Calculations with r2SCAN, carried out in VASP, yielded the effective electron mass, minimum direct gap, density and volume per atom of the 13 crystals that contain zinc shown in the table.

| crystal | structure | electron mass (mₑ) | minimum direct gap (eV) | density (g/cm³) | volume per atom (Å³) |
|---|---|---|---|---|---|
| Li2ZnSnS4 | Pc | 0.4 | 2.77 | 3.2 | 21.376 |
| Ca3ZnO4 | P-6m2 | 0.4 | 2.79 | 3.4 | 15.333 |
| CsZnCl3 | cubic perovskite | 0.2 | 2.30 | 4.0 | 25.162 |
| MgZn2CdSi2O8 | C2 | 0.4 | 3.28 | 4.5 | 11.989 |
| Mg2Zn3CdO6 | Cm | 0.2 | 1.68 | 5.0 | 12.549 |
| ScZn4AlO7 | P6_3/mmc | 0.3 | 2.40 | 5.0 | 11.333 |
| Zn4Te3S | Cm | 0.2 | 1.13 | 5.4 | 26.188 |
| ZnPb3Se2S2 | P3m1 | 0.5 | 1.87 | 5.9 | 31.814 |
| ZnGeN2 | Pna2_1 | 0.2 | 2.30 | 6.1 | 11.389 |
| Zn2AgBO4 | I-42m | 0.3 | 1.81 | 6.2 | 10.430 |
| ZnAu2SiS4 | I-42m | 0.1 | 0.77 | 6.3 | 20.400 |
| ZnHg2S3 | P3m1 | 0.1 | 0.37 | 6.5 | 23.819 |
| ZnSnO3 | R3c | 0.2 | 1.97 | 6.8 | 11.260 |

The highest density in the table is found for ZnSnO3 (6.8 g/cm³), the lowest for Li2ZnSnS4 (3.2 g/cm³). Crystals with a higher density tend to have a smaller minimum direct gap. One departure is seen for ZnSnO3, whose density of 6.8 g/cm³ is higher than the 5.4 g/cm³ of Zn4Te3S, while its minimum direct gap of 1.97 eV is larger than the 1.13 eV of Zn4Te3S. It cannot be concluded from these calculations that all of the crystals can be made. Some exist only on paper.